Below, the band gaps are listed for 10 crystals of space group P3m1. These values were obtained from calculations with revTPSS in VASP 6.6.1. The crystal structures had been relaxed with LDA before these calculations were made. The mean atomic mass is not a result of the calculations but follows directly from the formula.

```
crystal	band gap (eV)	mean atomic mass (u)
Si3GeO8	5.19	23.74
Ge2Pb3C	0.00	129.81
Si3Ge2C	0.00	40.25
Ge2Sn3C	0.00	85.57
NbW2C2N	0.00	83.10
GeSn6C5	0.00	70.41
GaAlAs2	1.02	61.64
ZnCdSeS	0.94	72.21
Si3SnO8	3.58	27.58
HfSi3O8	4.94	32.56
```

The mean band gap is 4.57 eV among the 3 crystals that contain oxygen and 0.28 eV among the others. Where the mean atomic mass is higher, the band gap is mostly smaller. This does not hold for ZnCdSeS and Si3Ge2C. The mean atomic mass of ZnCdSeS is higher (72.21 u against 40.25 u), but its band gap is larger, at 0.94 eV against 0.00 eV.